## Change in volume per atom, density of states near the Fermi level and distance to the site's neighbours in point defects in crystals that contain aluminium

The change in volume per atom, density of states near the Fermi level and distance to the site's neighbours of 11 point defects in crystals that contain aluminium were calculated with r2SCAN in VASP 6.6.1 and are tabulated below.

| crystal | crystal structure | defect | change in volume (%) | DOS within 0.4 eV of the Fermi level (states/eV per atom) | mean distance to neighbours (Å) |
|---|---|---|---|---|---|
| Al4SbAs2N | Pmm2 | P-doped, cell of 32 atoms | -0.7 | 0.061 | 2.3634 |
| AlB2 | P6/mmm | Sn-doped, cell of 24 atoms | 6.4 | 0.135 | 2.5311 |
| AlCu | C2/m | 6.67% Zn | 0.9 | 0.206 | 2.6135 |
| Al5Ni2 | P6_3/mmc | Pt-doped, cell of 28 atoms | 2.6 | 0.316 | 2.5369 |
| HfTaAlC | P-3m1 | O-doped, cell of 32 atoms | -0.3 | 0.335 | 2.2475 |
| Al2Cu | I4/mcm | 6.25% V | 0.8 | 0.362 | 2.5564 |
| Al4CoNi3 | Pmmm | 16.7% Ag | 5.2 | 0.406 | 2.5669 |
| TiAl3 | I4/mmm | 8.33% Hg | 2.2 | 0.410 | 2.8497 |
| ScAl2 | cubic Laves | Mg-doped, cell of 24 atoms | 0.1 | 0.465 | 3.1881 |
| ZrMn4Al8 | I4/mmm | 6.25% Ga | 0.0 | 0.545 | 2.8275 |
| Al4RuMo | Cmmm | Ga-doped, cell of 36 atoms | 0.0 | 0.809 | 2.8504 |

Change in volume per atom and density of states near the Fermi level are not clearly related in these crystals.